The formation energy, Young's modulus and bulk modulus of crystals of space group C2/m

With PET-MAD-S 1.6 in UPET, the formation energy, Young's modulus and bulk modulus were calculated for 15 crystals of space group C2/m. The results are listed in the table.

| crystal | formation energy (eV/atom) | Young's modulus (GPa) | bulk modulus (GPa) |
|---|---|---|---|
| Ta3Al2C5 | −0.42 | 475.78 | 276.6 |
| TaMo5N6 | −0.62 | 398.97 | 282.3 |
| VWSi4 | −0.37 | 395.12 | 196.7 |
| ZrHfMo2C4 | −0.55 | 380.45 | 257.3 |
| Ta5VC6 | −0.71 | 368.78 | 252.5 |
| Ta3NbC4 | −0.73 | 348.74 | 248.1 |
| Zr4Hf2CN5 | −1.85 | 348.31 | 210.8 |
| Sc4GaN5 | −1.80 | 346.51 | 203.4 |
| Ca3ZrHf2N6 | −1.83 | 323.18 | 174.2 |
| Si3Ge | 0.00 | 129.47 | 82.8 |
| W5Se8 | −0.38 | 113.58 | 92.5 |
| Sr2Ta2GaIr4 | −0.53 | 105.06 | 109.2 |
| Ge3SnSe4 | −0.20 | 80.34 | 50.6 |
| Cd2Sn2Te3Se | −0.39 | 56.56 | 45.5 |
| Rb12IBr10Cl | −2.06 | 27.76 | 16.2 |

The formation energy ranges from −2.06 eV/atom for Rb12IBr10Cl to 0.00 eV/atom for Si3Ge. No clear tendency links the formation energy to the bulk modulus in these data.